Listed here are 7 crystals of space group P2/m together with their Fermi velocity and density of states near the Fermi level, which were computed with LDA (VWN) using FLEUR. The geometries were taken from an earlier relaxation with PBEsol. The mean atomic mass needs no calculation of the crystal and is obtained from the formula alone.

| crystal | mean Fermi velocity (×10⁵ m/s) | DOS within 0.2 eV of the Fermi level (states/eV per atom) | mean atomic mass (u) |
|---|---|---|---|
| Fe2CoNi | 2.501 | 1.1 | 57 |
| MnFe3 | 2.579 | 1.2 | 56 |
| TiMo3 | 4.730 | 0.8 | 84 |
| Nb2VRe | 5.178 | 0.7 | 106 |
| TaNbMo2 | 6.274 | 0.6 | 116 |
| WMo3 | 7.227 | 0.6 | 118 |
| NbMo3 | 7.322 | 0.5 | 95 |

At one end of the range stands NbMo3, whose Fermi velocity of 7.322 ×10⁵ m/s is the highest in the table, and at the other end Fe2CoNi, with 2.501 ×10⁵ m/s. In general, a higher density of states near the Fermi level goes along with a lower Fermi velocity in this set.

The tendency does not hold for every pair. MnFe3 has the higher density of states near the Fermi level (1.2 states/eV per atom against 1.1 states/eV per atom for Fe2CoNi), yet its Fermi velocity of 2.579 ×10⁵ m/s is higher than that of Fe2CoNi, at 2.501 ×10⁵ m/s. Averaged over the 4 entries that contain molybdenum, the Fermi velocity is 6.388 ×10⁵ m/s, compared with 3.419 ×10⁵ m/s for the rest.